The table lists the formation energy, effective electron mass and density of 6 crystals of space group P4/mmm, calculated at the PBEsol level with SIESTA.

```
crystal	formation energy (eV/atom)	electron mass (mₑ)	density (g/cm³)
Ba2HfTiO6	-3.5601	0.598	7.4
BaCaZr2O6	-3.4205	0.478	5.3
CaHfSO2	-2.8166	0.403	5.6
BaTiAl2O6	-2.7372	0.880	5.4
K2CdPbCl6	-1.6304	0.378	3.3
Mg2TeSe	-1.0356	0.224	4.5
```

The highest density in the table, 7.4 g/cm³, belongs to Ba2HfTiO6, and the lowest, 3.3 g/cm³, to K2CdPbCl6. In general, the formation energy is lower where the density is higher, although the relation is not strict. A counterexample is given by CaHfSO2 and BaCaZr2O6. With a density of 5.6 g/cm³, CaHfSO2 exceeds BaCaZr2O6 (5.3 g/cm³) in this respect, but its formation energy, -2.8166 eV/atom, is higher than the -3.4205 eV/atom found for BaCaZr2O6. Separating the 3 crystals that contain barium from the rest gives mean density values of 6.0 g/cm³ and 4.5 g/cm³, respectively.